## A comparison of formation energy, transverse speed of sound and Young's modulus among crystals of four elements

The formation energy, transverse speed of sound and Young's modulus shown below for 11 crystals of four elements were calculated with PBE, with every run done in the unnamed plane-wave code.

| crystal | formation energy (eV/atom) | transverse speed of sound (km/s) | Young's modulus (GPa) |
|---|---|---|---|
| ScAlIn2O6 (R3) | -2.330 | 3.6 | 191 |
| HfZnFe2O6 (R3) | -1.865 | 2.8 | 141 |
| LaScSi2O7 (C2) | -3.158 | 3.7 | 146 |
| YCd4PO4 (P4/mmm) | -1.225 | 2.4 | 93 |
| RbK3Ni2O4 (Amm2) | -1.153 | 2.1 | 35 |
| Li2TaPO6 (R3) | -2.290 | 4.7 | 309 |
| Be2AlGa3O8 (Pm) | -2.256 | 3.7 | 143 |
| ScAlIn2N4 (P-42m) | -0.627 | 3.3 | 153 |
| GaIn2SbAs2 (P3m1) | -0.193 | 2.2 | 63 |
| Ca2Al7GaO14 (P1) | -2.912 | 3.8 | 116 |
| LuYAl2O6 (P-3m1) | -3.214 | 3.9 | 223 |

At the two ends of the formation energy range stand GaIn2SbAs2, at the top with -0.193 eV/atom, and LuYAl2O6, at the bottom with -3.214 eV/atom. Sorting the table by formation energy shows the transverse speed of sound mostly decreasing as the formation energy increases. The rule does not hold for every pair. Although Li2TaPO6 has the higher formation energy (-2.290 eV/atom, compared with -3.158 eV/atom for LaScSi2O7), its transverse speed of sound of 4.7 km/s is higher than the 3.7 km/s of LaScSi2O7. ScAlIn2O6 and Li2TaPO6 have nearly the same formation energy (-2.330 eV/atom and -2.290 eV/atom), but their transverse speed of sound differs clearly: 3.6 km/s against 4.7 km/s. If we split the table into crystals that contain indium and those that do not, the 3 in the first group have a mean formation energy of -1.050 eV/atom and the rest a mean of -2.259 eV/atom.